### Point defects in crystals that contain zirconium: outward shift of the neighbours and defect formation energy

Using MACE at the MACE-MPA-0 level, we obtained the outward shift of the neighbours and defect formation energy of 8 point defects in crystals that contain zirconium, as listed below.

| crystal | crystal structure | defect | mean outward shift of neighbours (Å) | defect formation energy (eV) |
|---|---|---|---|---|
| Zr2TiN3 | P-3m1 | Ti vacancy, cell of 23 atoms | 0.102 | 3.31 |
| ZrNbCN | P4/mmm | C vacancy, cell of 31 atoms | 0.084 | 1.00 |
| Zr5HfN6 | P2/m | N vacancy (site 2 of 4), cell of 23 atoms | 0.024 | 3.16 |
| ZrHf2Sn3N8 | P1 | Zr-on-Sn antisite (site 2 of 3), cell of 28 atoms | 0.004 | -3.74 |
| ZrP2 | Pnma | Zr vacancy, cell of 23 atoms | -0.066 | 1.75 |
| ZrHf3O8 | P-42m | O vacancy (next to 1 Hf and 1 Zr), cell of 47 atoms | 0.242 | 4.31 |
| Zr2SiGeO8 | Cmm2 | O vacancy (site 2 of 4), cell of 23 atoms | 0.043 | 3.49 |
| ZrC | rock salt | Zr vacancy, cell of 31 atoms | 0.099 | 6.40 |

The defect formation energy ranges from -3.74 eV for the Zr-on-Sn antisite in ZrHf2Sn3N8 to 6.40 eV for the Zr vacancy in ZrC. There is a clear tendency for the defect formation energy to be higher in crystals whose outward shift of the neighbours is larger. Exceptions do occur. The C vacancy in ZrNbCN has a larger outward shift of the neighbours than the N vacancy in Zr5HfN6 (0.084 Å against 0.024 Å), yet its defect formation energy is lower (1.00 eV against 3.16 eV). The 4 crystals that contain nitrogen have a mean defect formation energy of 0.93 eV, compared with 3.99 eV for the rest. Defect energies are reported for neutral defects, with atoms exchanged with the pure elements.